Calculations with PET-OMat-S in UPET 0.3.1 were carried out for 8 crystals that contain mercury, and the resulting elastic constant C12, shear modulus, elastic constant C44 and formation energy are tabulated below.

```
crystal	structure	C12 (GPa)	shear modulus (GPa)	C44 (GPa)	formation energy (eV/atom)
MgCdHgS3	P3m1	41	17.1	15.0	-0.72
Mg2HgSe2S	I-4m2	28	16.7	23.8	-0.93
Ni6AuHg	P-6m2	146	43.6	39.8	0.15
Mn4Hg2SeS5	P3m1	44	16.0	14.7	-0.39
Cd7HgSe8	P3m1	37	15.7	13.8	-0.57
MgHgSe2	P3m1	37	15.0	13.4	-0.71
Zn2Hg2TeS3	P3m1	35	15.6	14.8	-0.35
ZrHgIr4	F-43m	192	64.9	81.3	-0.20
```

A formation energy of 0.15 eV/atom is calculated for Ni6AuHg, the highest value in the table. The lowest, -0.93 eV/atom, belongs to Mg2HgSe2S. Where the elastic constant C12 is higher, the formation energy is usually higher too. This does not hold for MgCdHgS3 and Zn2Hg2TeS3. The elastic constant C12 of MgCdHgS3 is higher, 41 GPa against 35 GPa, while its formation energy is lower, -0.72 eV/atom against -0.35 eV/atom. A mean formation energy of -0.79 eV/atom is found for the 3 crystals that contain magnesium, compared with -0.27 eV/atom for the rest.